### Table of density, mean nearest-neighbour distance and minimum direct gap for crystals that contain gallium

The table lists the density, mean nearest-neighbour distance and minimum direct gap of 11 crystals that contain gallium, calculated with AM05 in VASP. Unlike the other columns, the mean atomic mass follows directly from the formula.

| crystal | density (g/cm³) | mean nearest-neighbour distance (Å) | mean atomic mass (u) | minimum direct gap (eV) |
|---|---|---|---|---|
| Al2GaB3N6 (P3m1) | 4.002 | 1.659 | 20.0 | 3.69 |
| GaCuO2 (P6_3/mmc) | 6.258 | 1.884 | 41.3 | 1.68 |
| Zn3GaInO6 (R3m) | 6.076 | 1.977 | 43.3 | 1.09 |
| Zn2GaIn3O8 (R-3m) | 6.544 | 2.044 | 48.1 | 1.49 |
| GaBP2 (P-4m2) | 3.824 | 2.103 | 35.6 | 0.65 |
| ScGaN2 (R-3m) | 5.754 | 2.164 | 35.7 | 1.20 |
| AlGaS3 (Cm) | 3.379 | 2.292 | 38.6 | 1.31 |
| Ga2CuPS2 (I-4m2) | 4.342 | 2.302 | 49.7 | 0.49 |
| Y4GaN5 (R-3m) | 6.189 | 2.355 | 49.5 | 1.03 |
| AlGa2As3 (Imm2) | 4.734 | 2.456 | 65.2 | 0.92 |
| Zn2GaCuTe4 (I-42m) | 5.821 | 2.588 | 96.8 | 0.71 |

- Of the crystals listed, Al2GaB3N6 has the largest minimum direct gap, at 3.69 eV, and Ga2CuPS2 the smallest, at 0.49 eV.
- The minimum direct gap mostly falls as the mean nearest-neighbour distance rises across the table.
- Y4GaN5 runs against this: its mean nearest-neighbour distance is larger than that of GaBP2 (2.355 Å against 2.103 Å), yet its minimum direct gap is larger (1.03 eV against 0.65 eV).
- For the 3 crystals that contain aluminium, the mean minimum direct gap comes to 1.97 eV. For the others it comes to 1.04 eV.